### Computed surface energy and net spin moment per atom across films that contain palladium

Listed below are the surface energy and net spin moment per atom of 10 films that contain palladium. The numbers come from calculations with PBEsol as the method and GPAW as the code.

```
crystal,crystal structure,film,surface energy (J/m²),net moment per atom (μB)
FePdSi4(11-20),R-3m,3.8 Å,1.556,0.136
Fe3Pd(111),Cu3Au type,6.4 Å,2.196,2.187
FeNi2Pd2Pt(100),C2,8.7 Å,1.829,0.900
FeNi2Pd(100),I4/mmm,5.4 Å,2.408,1.205
Ni4Pd(001),C2/m,5.3 Å,2.811,0.658
MnPd(110),CsCl type,8.7 Å,1.582,2.233
MnPdTe2(11-20),P-3m1,6.2 Å,0.617,0.818
FePd(11-20),R-3m,8.0 Å,2.031,1.653
Co2Pd(110),I4/mmm,7.4 Å,2.330,1.313
Co6Pd(100),C2/m,11.8 Å,2.979,1.526
```

- Between the surface energy and the net spin moment per atom, no consistent trend can be seen here.
- No crystal here exceeds MnPd(110) in net spin moment per atom, which reaches 2.233 μB, and none falls below FePdSi4(11-20), which comes to 0.136 μB.
- Close agreement in surface energy between FePdSi4(11-20) and MnPd(110), at 1.556 J/m² and 1.582 J/m², is not matched in net spin moment per atom, which comes to 0.136 μB and 2.233 μB respectively.